# Calculated transverse speed of sound and Poisson's ratio for crystals of space group Imm2 that contain molybdenum

Calculated transverse speed of sound and Poisson's ratio for 13 crystals of space group Imm2 that contain molybdenum (PET-OMAD-S, UPET).

```
crystal       transverse speed of sound (km/s)  Poisson's ratio
Ti3MoN2                                    4.0             0.28
TaWMo2Si4Ge4                               3.8             0.20
Ti2RuMoN2                                  3.8             0.30
Ti2VMoN2                                   3.7             0.30
TiRuMo2C2                                  3.6             0.29
TiRuMo2CN                                  3.6             0.29
HfTaMoC3                                   3.3             0.30
Ti2WMoCN                                   3.2             0.31
HfMoAs2                                    2.9             0.27
W5MoN6                                     2.8             0.35
TiNbMo2                                    2.6             0.36
NbMo                                       2.5             0.36
NbW2Mo                                     2.5             0.34
```

Split by whether they contain niobium: 3 crystals do, with a mean Poisson's ratio of 0.35, and the rest average 0.29. In crystals whose Poisson's ratio is higher, the transverse speed of sound is mostly lower. Against the trend, Ti2RuMoN2 has a transverse speed of sound of 3.8 km/s, higher than the 2.9 km/s of HfMoAs2, even though its Poisson's ratio of 0.30 is higher than the 0.27 of HfMoAs2. Not all of these crystals need be possible to make. The calculations do not settle that, and some exist only on paper.